For 11 crystals that contain gallium, the Young's modulus, formation energy and volume per atom were calculated with PET-OMat-S, using UPET 0.3.1. The results are given in the table below.

```json
[
  {"crystal": "GaN", "structure": "wurtzite", "Young's modulus (GPa)": 286.43, "formation energy (eV/atom)": -0.519, "volume per atom (Å³)": 11.8},
  {"crystal": "GaNi6Si2", "structure": "P-62m", "Young's modulus (GPa)": 197.57, "formation energy (eV/atom)": -0.438, "volume per atom (Å³)": 11.3},
  {"crystal": "ScAlGa6N8", "structure": "C2/m", "Young's modulus (GPa)": 325.71, "formation energy (eV/atom)": -0.411, "volume per atom (Å³)": 9.9},
  {"crystal": "EuAl3Ga", "structure": "I4mm", "Young's modulus (GPa)": 82.90, "formation energy (eV/atom)": -0.374, "volume per atom (Å³)": 20.8},
  {"crystal": "Ta2Ga3", "structure": "P4/m", "Young's modulus (GPa)": 157.39, "formation energy (eV/atom)": -0.137, "volume per atom (Å³)": 16.5},
  {"crystal": "Al2GaIn2Sb5", "structure": "Cm", "Young's modulus (GPa)": 59.12, "formation energy (eV/atom)": -0.122, "volume per atom (Å³)": 32.5},
  {"crystal": "Ga2CoCu", "structure": "Pmn2_1", "Young's modulus (GPa)": 108.58, "formation energy (eV/atom)": -0.121, "volume per atom (Å³)": 13.1},
  {"crystal": "GaIn7Sb7P", "structure": "Cm", "Young's modulus (GPa)": 52.47, "formation energy (eV/atom)": -0.113, "volume per atom (Å³)": 34.2},
  {"crystal": "Ga3InSb2N6", "structure": "P31m", "Young's modulus (GPa)": 64.93, "formation energy (eV/atom)": 0.111, "volume per atom (Å³)": 14.9},
  {"crystal": "GaIn2Sb2N", "structure": "P3m1", "Young's modulus (GPa)": 45.30, "formation energy (eV/atom)": 0.181, "volume per atom (Å³)": 26.9},
  {"crystal": "GaInB6Sb8", "structure": "Amm2", "Young's modulus (GPa)": 115.75, "formation energy (eV/atom)": 0.394, "volume per atom (Å³)": 21.4}
]
```

Crystals with a larger volume per atom tend to have a lower Young's modulus. An exception is found in GaInB6Sb8 and Ga3InSb2N6: although the volume per atom of GaInB6Sb8 is larger (21.4 Å³ against 14.9 Å³), its Young's modulus is higher than that of Ga3InSb2N6 (115.75 GPa against 64.93 GPa). A further exception is Ta2Ga3. Its volume per atom of 16.5 Å³ is larger than the 13.1 Å³ of Ga2CoCu, yet its Young's modulus, 157.39 GPa, is higher than that of Ga2CoCu (108.58 GPa). The highest Young's modulus in the table belongs to ScAlGa6N8, at 325.71 GPa, and the lowest to GaIn2Sb2N, at 45.30 GPa. For the 5 crystals that contain indium, the Young's modulus averages 67.51 GPa. The other crystals average 193.10 GPa.